### The band gaps of crystals of four elements

We calculated the band gaps of 11 crystals of four elements. The calculations used r2SCAN0 and were run in the unnamed code. The crystal structures were relaxed beforehand with another method, PBE. The calculations do not give the mean atomic mass. It is derived from the formula of each crystal.

\begin{tabular}{lrr}
\hline
crystal & mean atomic mass (u) & band gap (eV) \\
\hline
FeCuC2O6 (R-3) & 23.9 & 1.538 \\
In4Si3GeO14 (R-3m) & 38.2 & 4.340 \\
BaSrTi2O6 (Amm2) & 41.7 & 4.378 \\
NaTi2BiO6 (C2/m) & 42.4 & 4.981 \\
NaTi2BiO6 (R3) & 42.4 & 5.076 \\
Ba4MgZr5O15 (Cmmm) & 50.8 & 5.476 \\
Ba2ZrTiO6 (Fm-3m) & 51.0 & 4.877 \\
ZrTiPb2O6 (Pmm2) & 64.9 & 4.438 \\
BaCuAgO2 (C2/c) & 68.1 & 4.021 \\
GaInAg2Se4 (I-4) & 89.5 & 1.912 \\
Pb4TeSeS2 (R3m) & 137.4 & 1.711 \\
\hline
\end{tabular}

Of all crystals in the table, Ba4MgZr5O15 has the largest band gap and FeCuC2O6 the smallest. No clear link between the band gap and the mean atomic mass appears in these results.